## Films that contain oxygen: computed electron affinity, band gap, ionisation energy and mean nearest-neighbour distance

Calculated values of the electron affinity, band gap, ionisation energy and mean nearest-neighbour distance are reported for 14 films that contain oxygen. All calculations were performed with CP2K 2026.2 at the optB88-vdW level.

| crystal | crystal structure | film | electron affinity (eV) | band gap (eV) | ionisation energy (eV) | mean nearest-neighbour distance (Å) |
|---|---|---|---|---|---|---|
| LaCO(010) | C2/m | 7.9 Å | 1.814 | 2.983 | 4.80 | 1.961 |
| Y2ScAlO6(11-20) | – | 8 Å, O at the surface | 2.805 | 3.647 | 6.45 | 1.974 |
| LiNbO3(0001) | R-3 | 9.5 Å | 3.089 | 3.928 | 7.02 | 1.930 |
| ZrO2(100) | P4_2/nmc | 3.6 Å | 3.107 | 3.503 | 6.61 | 2.004 |
| HfO2(001) | P2_1/c | 7.8 Å | 3.382 | 4.073 | 7.46 | 1.984 |
| Y6Sc3Al3Se4O14(11-20) | – | 8 Å, Se at the surface | 4.547 | 2.352 | 6.90 | 2.053 |
| GeO2(0001) | P3_221 | 9.6 Å | 5.132 | 3.345 | 8.48 | 1.755 |
| TiO2(100) | I4_1/amd | 7.6 Å | 5.201 | 2.302 | 7.50 | 1.866 |
| ZnWO4(001) | P2/c | 7.4 Å | 5.206 | 2.816 | 8.02 | 1.843 |
| CdO(110) | zinc blende | 9.1 Å | 5.368 | 0.518 | 5.89 | 2.173 |
| Hf3Sn3Se4O8(010) | – | 7 Å, Se at the surface | 5.505 | 0.392 | 5.90 | 2.154 |
| Ge5S2O8(001) | – | 9 Å, S at the surface | 5.595 | 1.454 | 7.05 | 1.809 |
| Hf3Sn3S4O8(010) | – | 7 Å, S at the surface | 5.758 | 1.215 | 6.97 | 2.123 |
| HfSnO4(100) | Cmmm | 10.2 Å | 6.682 | 0.855 | 7.54 | 2.035 |

The band gaps range from 0.392 eV for Hf3Sn3Se4O8(010) to 4.073 eV for HfO2(001). Crystals with a larger electron affinity tend to show a smaller band gap. This tendency is not followed by HfO2(001) and LaCO(010). Although the electron affinity of HfO2(001) is larger (3.382 eV against 1.814 eV), its band gap of 4.073 eV is larger than the 2.983 eV of LaCO(010). For the 3 crystals that contain tin, the band gap averages 0.821 eV, against 2.811 eV for all other entries.